The following table holds calculated values of the mean nearest-neighbour distance, density and formation energy for 15 crystals of space group I4/mmm that contain silver. The calculations were done with PBEsol in VASP 6.6.1. Unlike the other columns, the mean atomic mass follows from the formula and not from the calculations.

```
crystal,mean nearest-neighbour distance (Å),mean atomic mass (u),density (g/cm³),formation energy (eV/atom)
In2Cd5Ag,3.1037,112.44,8.808,0.0280
Nb4Ag,2.8257,95.90,9.144,0.1588
BaAg2As2,2.8230,100.58,7.360,-0.4972
Li3Ag,2.8094,32.17,3.317,-0.1307
SrAl2Ag2,2.7804,71.46,5.459,-0.2476
SrZn2Ag2,2.7323,86.82,6.869,-0.1901
AgRe4,2.7037,170.54,18.901,0.3535
Li2Ag3,2.6802,67.50,7.282,-0.1530
CeGa2Ag2,2.6490,99.06,8.404,-0.3343
Cu4Ag5,2.5997,88.17,10.165,0.0899
Ni8Cu2Ag2SnSb3,2.5610,81.02,9.939,-0.0964
Ni8Cu2Ag2Sn3Sb,2.5552,80.64,9.934,-0.1339
Ag4I2O,2.4387,100.18,7.809,-0.1533
Li2Ag2I2O,2.2909,71.35,5.747,-0.8485
LiAg2BN2,1.9209,43.58,5.311,0.1733
```

A tendency can be seen for the density to be higher where the mean atomic mass is higher. Against this tendency, BaAg2As2 has a higher mean atomic mass than Ni8Cu2Ag2SnSb3 (100.58 u against 81.02 u) and still a lower density (7.360 g/cm³ against 9.939 g/cm³). The heavier atoms of BaAg2As2 would by themselves give a higher density. This is outweighed, however, by a volume per atom of 22.7 Å³, against 13.5 Å³ for Ni8Cu2Ag2SnSb3, and since density is mean atomic mass divided by volume per atom, BaAg2As2 ends up the less dense of the two. For the 4 crystals that contain lithium, the mean density is 5.414 g/cm³. For the remaining ones, it is 9.345 g/cm³. The density ranges from 3.317 g/cm³ for Li3Ag to 18.901 g/cm³ for AgRe4.